Below you will find 15 crystals that contain nitrogen, together with their heat capacity at 300 K, phonon-limited hole mobility at 300 K and entropy at 298 K. These numbers were calculated using Quantum ESPRESSO 7.5 and PBEsol. For the mobility, the bands were fitted to HSE06 in VASP, and the electron–phonon couplings come from a GGA in Quantum ESPRESSO.

| crystal | structure | isobaric heat capacity at 300 K (J/(K·mol of atoms)) | hole mobility at 300 K (cm²/(V s)) | entropy at 298 K (J/(K·mol of atoms)) |
|---|---|---|---|---|
| Ca2ZnN2 | I4/mmm | 21.02 | 31.6 | 23 |
| Al2GaN3 | I-4m2 | 16.13 | 43.2 | 12 |
| InAlN2 | R3m | 17.81 | 49.1 | 17 |
| GaAlN2 | R3m | 16.55 | 60.4 | 13 |
| AlN | wurtzite | 15.30 | 69.6 | 10 |
| InBN2 | P-4m2 | 16.19 | 85.5 | 14 |
| GaN | zinc blende | 17.77 | 87.2 | 16 |
| ScAlGaN3 | P3m1 | 18.90 | 100.2 | 16 |
| Sr3SbN | Pm-3m | 23.92 | 148.3 | 39 |
| Sc2GaN3 | I4/mmm | 20.03 | 165.6 | 18 |
| Sc3AlN4 | I4/mmm | 19.15 | 188.6 | 16 |
| GaBPN | P3m1 | 16.54 | 206.8 | 14 |
| ScAlN2 | P4/mmm | 18.95 | 296.1 | 15 |
| BN | zinc blende | 8.12 | 343.5 | 3 |
| Sc2AlN3 | P-3m1 | 18.47 | 386.2 | 14 |

Of the crystals in the table, Sc2AlN3 has the highest phonon-limited hole mobility at 300 K, at 386.2 cm²/(V s), and Ca2ZnN2 has the lowest, at 31.6 cm²/(V s). In this table, the phonon-limited hole mobility at 300 K and the entropy at 298 K show no clear relation to each other.